### Films with (001) faces: minimum direct gap, mean nearest-neighbour distance and ionisation energy

Each row holds one of 13 films with (001) faces, with its minimum direct gap, mean nearest-neighbour distance and ionisation energy as calculated by PBEsol in VASP.

```
crystal	crystal structure	film	minimum direct gap (eV)	mean nearest-neighbour distance (Å)	ionisation energy (eV)
SnO2(001)	rutile	8.0 Å	0.55	2.009	6.463
Hf2Sn3O10(001)	–	8 Å, Hf at the surface	1.68	1.991	5.122
CsBr(001)	rock salt	14.4 Å	4.26	3.563	5.670
KSbS2(001)	C2/c	11.7 Å	1.22	2.602	4.719
Y2O3(001)	P-42_1c	5.9 Å	2.64	2.059	4.123
ScTaO4(001)	P2/c	10.2 Å	3.30	1.929	6.743
ZrSnO4(001)	I4_1/amd	3.4 Å	0.78	1.821	6.353
CdBiS2Cl(001)	Pnma	12.5 Å	0.99	2.559	5.109
PbTe(001)	–	10 Å, Pb at the surface	0.76	3.133	4.528
Na2CdSnS4(001)	I-42m	9.9 Å	0.43	2.567	6.124
ZrO2(001)	P4_2/mnm	4.9 Å	2.53	2.002	4.686
BaSe(001)	rock salt	13.1 Å	1.75	3.230	4.249
TiMoN2O2(001)	C2/m	6.3 Å	1.65	1.828	6.366
```

In these data, the minimum direct gap does not follow the ionisation energy in any clear way.